## Results for point defects in crystals that contain arsenic: maximum shift of a host atom and outward shift of the neighbours

We calculated the maximum shift of a host atom and outward shift of the neighbours of 9 point defects in crystals that contain arsenic. The calculations used LDA and were run in GPAW.

```
crystal     crystal structure                                             defect  max. shift of a host atom (Å)  mean outward shift of neighbours (Å)
Al2AsP                  P-4m2                        P vacancy, cell of 63 atoms                           0.21                                 -0.19
ZnSiAsP                   R3m                       Zn vacancy, cell of 27 atoms                           0.29                                 -0.25
InAs              zinc blende                       In vacancy, cell of 31 atoms                           0.42                                 -0.42
Al3As2P                 I-4m2        Al vacancy (next to 4 As), cell of 29 atoms                           0.30                                 -0.29
Ga6AsP5                  P3m1   Ga-on-P antisite (site 3 of 5), cell of 36 atoms                           0.08                                  0.04
Al6As5P                    Cm         As vacancy (site 3 of 5), cell of 23 atoms                           0.51                                 -0.19
AlGaIn4As6                 Cm  Al-on-In antisite (site 3 of 4), cell of 24 atoms                           0.13                                 -0.11
Ga2InAs3                 Imm2                       In vacancy, cell of 29 atoms                           0.48                                 -0.39
Al2InAs3                 P3m1                       In vacancy, cell of 23 atoms                           0.43                                 -0.38
```

Crystals with a larger outward shift of the neighbours mostly have a smaller maximum shift of a host atom. The As vacancy in Al6As5P and the In vacancy in InAs break the tendency. With -0.19 Å, the As vacancy in Al6As5P has a larger outward shift of the neighbours than the In vacancy in InAs, which has -0.42 Å. Yet the maximum shift of a host atom of the As vacancy in Al6As5P, 0.51 Å, is larger than that of the In vacancy in InAs, 0.42 Å. The largest maximum shift of a host atom belongs to the As vacancy in Al6As5P, at 0.51 Å. The smallest belongs to the Ga-on-P antisite in Ga6AsP5, at 0.08 Å.